I ran r2SCAN calculations in the unnamed code for 9 crystals that contain oxygen, and the table collects their band gaps. The mean atomic mass is not a calculated result. It follows from the formula.

| crystal | mean atomic mass (u) | band gap (eV) |
|---|---|---|
| SiO2 (Ia-3) | 20.03 | 6.6 |
| SiO2 (P2_13) | 20.03 | 6.4 |
| Mg5H2O6 (P-3m1) | 16.89 | 5.0 |
| NiO2 (Fd-3m) | 30.23 | 1.6 |
| ZnO (P6_3mc) | 40.69 | 1.2 |
| PbO2 (P4_2/nmc) | 79.73 | 0.0 |
| Al3O2 (P-3m1) | 22.59 | 0.0 |
| Sn3O (Cu3Au type) | 93.03 | 0.0 |
| Tl3O (Cu3Au type) | 157.28 | 0.0 |

I see a general tendency for a larger band gap to go with a lower mean atomic mass. One exception is ZnO: its band gap is larger than that of Al3O2 (1.2 eV against 0.0 eV), yet its mean atomic mass is higher (40.69 u against 22.59 u).